## Gap between filled and empty levels and maximum shift of a host atom of point defects in crystals that contain selenium

Unnamed-code calculations with r2SCAN gave the gap between filled and empty levels and maximum shift of a host atom of the 8 point defects in crystals that contain selenium set out in the table.

```
crystal      crystal structure                                            defect  gap between filled and empty levels (eV)  max. shift of a host atom (Å)
Mg2SeS                     R3m                  H interstitial, cell of 33 atoms                                     1.453                           0.04
MgZnSe2                   R-3m                      Mg vacancy, cell of 27 atoms                                     0.000                           0.11
Cd6SeS5                   P3m1  Se-on-S antisite (site 5 of 5), cell of 36 atoms                                     1.268                           0.11
Zn2BeTeSe2                P3m1               Zn-on-Te antisite, cell of 24 atoms                                     0.192                           0.15
Cd2Hg2Te3Se                R3m       Cd vacancy (next to 4 Te), cell of 31 atoms                                     0.000                           0.30
Cd2TeSe                  P-4m2                      Cd vacancy, cell of 31 atoms                                     0.000                           0.33
Tl3AsSe3                   R3m                 As interstitial, cell of 29 atoms                                     0.000                           1.22
Zn2Hg3Te4Se                R3m                 Cu interstitial, cell of 31 atoms                                     0.000                           2.09
```

By and large, the maximum shift of a host atom falls as the gap between filled and empty levels rises. Crystals whose gap between filled and empty levels is larger tend to have a maximum shift of a host atom that is smaller. Compare the Zn-on-Te antisite in Zn2BeTeSe2 and the Mg vacancy in MgZnSe2. Although the Zn-on-Te antisite in Zn2BeTeSe2 has the larger gap between filled and empty levels (0.192 eV, with 0.000 eV for the Mg vacancy in MgZnSe2), its maximum shift of a host atom is larger, at 0.15 Å against 0.11 Å.